Table of band gap, lattice parameter c and volume per atom for crystals of space group R-3 that contain oxygen

Calculations with PBEsol+D3(BJ) in SIESTA 5.4.2 gave the band gap, lattice parameter c and volume per atom listed here for 7 crystals of space group R-3 that contain oxygen.

| crystal | band gap (eV) | c (Å) | volume per atom (Å³) |
|---|---|---|---|
| ZnSnO3 | 1.303 | 13.84 | 11.35 |
| CdGeO3 | 1.525 | 14.79 | 11.34 |
| ZnCdC2O6 | 3.415 | 15.37 | 10.23 |
| ZnGeO3 | 2.343 | 13.64 | 9.85 |
| MgGeO3 | 3.656 | 13.69 | 9.83 |
| Al2O3 | 5.875 | 13.33 | 8.89 |
| ZnSiO3 | 4.247 | 13.58 | 8.87 |

At the top of the range in volume per atom stood ZnSnO3 with 11.35 Å³, and at the bottom ZnSiO3 with 8.87 Å³. Where the volume per atom was larger, the band gap was usually smaller. A counterexample was ZnCdC2O6 compared with ZnGeO3. Its volume per atom of 10.23 Å³ exceeded the 9.85 Å³ of ZnGeO3, but its band gap of 3.415 eV was larger than the 2.343 eV of ZnGeO3. In the series ZnSiO3 8.87 Å³, ZnGeO3 9.85 Å³, ZnSnO3 11.35 Å³, where one element moved down its group, the volume per atom rose at each step.